For each of 8 crystals of space group Pnma that contain germanium, the formation energy and lattice parameter b were calculated with PET-MAD-S 1.6 using UPET 0.3.1 and are given in the table below.

| crystal | formation energy (eV/atom) | b (Å) |
|---|---|---|
| RhGe | -0.566 | 3.444 |
| Ba2Ge | -0.680 | 5.441 |
| SrCaGe | -0.744 | 4.955 |
| ZrGe | -0.881 | 3.863 |
| GeAs2S4 | -0.169 | 3.610 |
| MoGe2 | -0.144 | 3.435 |
| PdGe | -0.415 | 3.582 |
| PtGe | -0.461 | 3.730 |

- MoGe2 has the highest formation energy in the table, -0.144 eV/atom, and ZrGe the lowest, -0.881 eV/atom.
- Sorting by formation energy shows a tendency: a higher formation energy is usually paired with a smaller lattice parameter b.
- Ba2Ge departs from the tendency relative to ZrGe: a higher formation energy (-0.680 eV/atom against -0.881 eV/atom) with a larger lattice parameter b (5.441 Å against 3.863 Å).